### Crystals of space group P-62m: elastic constant C12 and elastic constant C11

The elastic constant C12 and elastic constant C11 of 15 crystals of space group P-62m are given in the table. All of them were obtained from calculations with PET-OMAD-S in UPET.

```
crystal     C12 (GPa)  C11 (GPa)
Mg4PBr5            32      38.37
BaNaP              26      52.38
Lu3CuTe2S3         50      60.10
Hf3Ga2Cu4          84     201.37
Rh5Mo             200     481.57
Mg4PI5             26      29.04
ZrTa2N3           193     446.06
Ta6Si2B           139     343.96
Re3Sb2S3          180     315.58
PdPtSi            202     292.91
Hf3As2S3          100     229.80
CaAgGe             44      92.67
SrP                33      75.71
Pt6Si2Sn          264     220.90
CaHgAs             57      65.52
```

As a rough guide, the crystals whose elastic constant C12 is higher are mostly also the ones whose elastic constant C11 is higher. The tendency does not hold for Pt6Si2Sn and Ta6Si2B. Although Pt6Si2Sn has a higher elastic constant C12 (264 GPa against 139 GPa), its elastic constant C11 (220.90 GPa) is lower than that of Ta6Si2B (343.96 GPa). Rh5Mo and PdPtSi have nearly the same elastic constant C12 (200 GPa and 202 GPa), but their elastic constant C11 differs clearly: 481.57 GPa against 292.91 GPa.